The table below lists the effective hole mass, band gap and effective electron mass of 9 crystals of three elements, calculated with PBEsol+D3(BJ) in VASP. The structures used were not relaxed with the present method but had been relaxed earlier with r2SCAN. The column with the mean atomic mass is derived from the formula, not from the calculated results.

```
crystal,structure,hole mass (mₑ),band gap (eV),mean atomic mass (u),electron mass (mₑ)
InAlSb2,I-42d,0.1,0.5,96,0.033
SrIn2Se4,Cccm,0.7,1.6,90,0.193
AlInAs2,I-42d,0.1,0.7,73,0.051
Ga7As6P,R3,0.1,0.6,69,0.035
SrCa2As2,P-3m1,0.5,1.5,64,0.659
GaAlAs2,Cm,0.2,0.8,62,0.087
GaIn3S6,R3,0.7,0.3,61,0.063
AlInP2,I-42d,0.3,1.6,51,0.338
Al3InO6,R-3,2.0,3.8,29,0.368
```

A larger band gap mostly goes together with a larger effective electron mass in this table. An exception is found for Ga7As6P and GaIn3S6: Ga7As6P has the larger band gap of the two (0.6 eV against 0.3 eV), yet its effective electron mass is smaller (0.035 mₑ against 0.063 mₑ). A mean effective electron mass of 0.062 mₑ is obtained for the 3 crystals that contain gallium, compared with 0.274 mₑ for the others.